The table we put together listed the density of states near the Fermi level and maximum atomic spin moment of 19 crystals that contain bismuth, all calculated with r2SCAN in VASP. The geometries came from an earlier relaxation with PBEsol.

```
crystal,DOS within 0.2 eV of the Fermi level (states/eV per atom),max. spin moment of an atom (μB)
SmInRh2Bi (I4mm),1.1,5.4
TiMn2BiO6 (R3),0.4,4.4
Mn2Cu2BiAs (P4mm),0.4,4.1
Na2Mn2BiAs (P4mm),0.4,4.0
Fe2BiSbO6 (R3),0.4,3.9
FeRuBi2O6 (C2/m),0.3,3.8
MnBi (NiAs type),0.4,3.8
LaFe2BiO6 (R32),0.3,3.7
MnCrBiP (P3m1),0.7,3.1
SrFeSnBi (I4/mmm),0.6,2.8
FeBiS3 (R3m),0.3,2.8
ScFe2BiO6 (C2/m),0.3,2.7
CoRuBi2O6 (P4/mmm),0.5,2.4
KFe2BiAs (I4mm),0.5,2.3
PrBi2BrO4 (P4/mmm),0.3,1.7
InCo6BiN2 (P4/mmm),0.5,1.2
VPb2BiO6 (P4/mmm),0.1,1.0
AlRuBi2O6 (C2/m),0.2,0.8
LiReBiSb (I4/mmm),0.5,0.5
```

For maximum atomic spin moment, the range ran from 0.5 μB for LiReBiSb up to 5.4 μB for SmInRh2Bi. Put side by side, maximum atomic spin moment and density of states near the Fermi level showed no clear relation for these crystals. We grouped together the 5 crystals that contain manganese. Their maximum atomic spin moment averaged 3.9 μB, while the other crystals averaged 2.5 μB.